### A worked example: formation energy and lattice parameter a in crystals of space group P6_222 that contain aluminium

We calculated the formation energy and lattice parameter a of 6 crystals of space group P6_222 that contain aluminium with PET-OMat-S, running the calculations in UPET 0.3.1. The table gathers the results.

```json
[
  {"crystal": "LaAl2P", "formation energy (eV/atom)": -0.43, "a (Å)": 6.134},
  {"crystal": "YAl2P", "formation energy (eV/atom)": -0.33, "a (Å)": 5.772},
  {"crystal": "Al2Sn", "formation energy (eV/atom)": 0.16, "a (Å)": 5.306},
  {"crystal": "NbAl2", "formation energy (eV/atom)": -0.15, "a (Å)": 5.025},
  {"crystal": "TaAl2", "formation energy (eV/atom)": -0.08, "a (Å)": 5.013},
  {"crystal": "Al2Si", "formation energy (eV/atom)": 0.16, "a (Å)": 4.794}
]
```

Start by finding the ends of the range. LaAl2P has the largest lattice parameter a in the table, 6.134 Å, and Al2Si has the smallest lattice parameter a, 4.794 Å. In this table, formation energy and lattice parameter a tend to pull against each other, with a higher formation energy in most cases pairing with a smaller lattice parameter a. The trend breaks for Al2Sn and TaAl2: Al2Sn has a higher formation energy (0.16 eV/atom, against −0.08 eV/atom for TaAl2), but the lattice parameter a of Al2Sn is larger, at 5.306 Å against 5.013 Å.